**Table of maximum gap near the Fermi level and change in volume per atom for point defects in crystals that contain zirconium**

This table reports calculated maximum gap near the Fermi level and change in volume per atom for 16 point defects in crystals that contain zirconium. The calculations were made with PBE in VASP.

```
crystal,crystal structure,defect,max. gap near the Fermi level (eV),change in volume (%)
ZrSi5C6,R3,4.17% N,1.0,-0.34
ZrO2,P4_2/nmc,25% Ta,3.7,-0.51
Y4ZrHfO10,Amm2,"Ca-doped, cell of 32 atoms",4.4,0.49
Ba2ZrTiO6,P4mm,16.7% N,1.2,2.01
ZrHf2TiO8,P-42m,"N-doped, cell of 24 atoms",2.8,0.68
ZrTiO4,I-4m2,"Sb-doped, cell of 30 atoms",2.3,2.72
Ba2ZrHfO6,Fm-3m,25% V,1.5,-1.79
BaZrO3,cubic perovskite,"Ni-doped, cell of 40 atoms",2.1,-2.62
Ca2ZrHfS6,R3,"As-doped, cell of 30 atoms",0.5,1.18
ZrTi3O8,P2/m,"N-doped, cell of 24 atoms",1.1,1.20
Zr3HfO8,P-42m,"Ti-doped, cell of 24 atoms",3.4,-2.40
Zr3GeO8,I-42m,16.7% V,1.9,-1.72
CaZrO3,cubic perovskite,25% Nb,3.0,-2.12
ZrHf3O8,I-42m,"Ta-doped, cell of 48 atoms",3.9,-0.08
ZrPtSi,half-Heusler,"Nb-doped, cell of 24 atoms",1.3,-0.77
ZrHfO4,P-4m2,25% Y,4.4,1.89
```

The 13 crystals that contain oxygen have a mean maximum gap near the Fermi level of 2.7 eV, and the others one of 0.9 eV. In this table, the change in volume per atom and the maximum gap near the Fermi level show no clear relation to each other.